The table lists minimum direct gaps for 7 crystals of space group Cmmm, calculated with r2SCAN in the unnamed plane-wave code. All crystals were first relaxed with PBE, and the calculations were then performed on the relaxed structures. The mean atomic mass is not a result of the calculations, but follows directly from the chemical formula.

```
crystal	mean atomic mass (u)	minimum direct gap (eV)
Ti2Sn3O10	41	2.1
Ba3Zr2SnO9	57	4.3
Ba2SrTi3O9	43	2.3
WMoO6	47	0.5
Zr2TiSiO8	32	2.0
Ba3Ti2SnO9	51	2.7
HfSnO4	60	2.8
```

There is a general tendency for a higher mean atomic mass to go with a larger minimum direct gap. The comparison of WMoO6 with Ti2Sn3O10 runs against the tendency: the mean atomic mass of WMoO6 is higher (47 u against 41 u), whereas its minimum direct gap is smaller (0.5 eV against 2.1 eV). These results do not tell us whether all of the crystals can be made. Some of them exist only on paper.